Calculations with r2SCAN in VASP yield the density of states near the Fermi level, reflectance at 589 nm and volume per atom of the 10 crystals of four elements in the table.

| crystal | DOS within 0.2 eV of the Fermi level (states/eV per atom) | reflectance at 589 nm (%) | volume per atom (Å³) |
|---|---|---|---|
| Cd2Cu2AsP (P-6m2) | 0.27 | 46 | 17.82 |
| Mg2Cu2AsP (P-6m2) | 0.08 | 46 | 16.19 |
| Zr2TiNbN2 (Amm2) | 0.43 | 50 | 14.52 |
| Zr2TiMoN2 (Amm2) | 0.53 | 52 | 14.09 |
| Ba2TiTaO6 (Fm-3m) | 0.23 | 5 | 13.33 |
| TiTaSn2O6 (Fm-3m) | 0.35 | 12 | 12.69 |
| SrCaRu2O6 (P4/mmm) | 0.23 | 9 | 12.04 |
| Cu2PdPtO4 (P2/m) | 0.74 | 67 | 11.08 |
| Co2CuPdO4 (P2/m) | 0.25 | 38 | 10.04 |
| Co2CuPtO4 (P2/m) | 0.27 | 40 | 10.03 |

No crystal in the table exceeds the reflectance at 589 nm of Cu2PdPtO4 (67 %), and none falls below that of Ba2TiTaO6 (5 %). As a tendency, crystals whose reflectance at 589 nm is higher also have a higher density of states near the Fermi level. An exception is Mg2Cu2AsP: its reflectance at 589 nm is higher than that of TiTaSn2O6 (46 % against 12 %), yet its density of states near the Fermi level is lower (0.08 states/eV per atom against 0.35 states/eV per atom).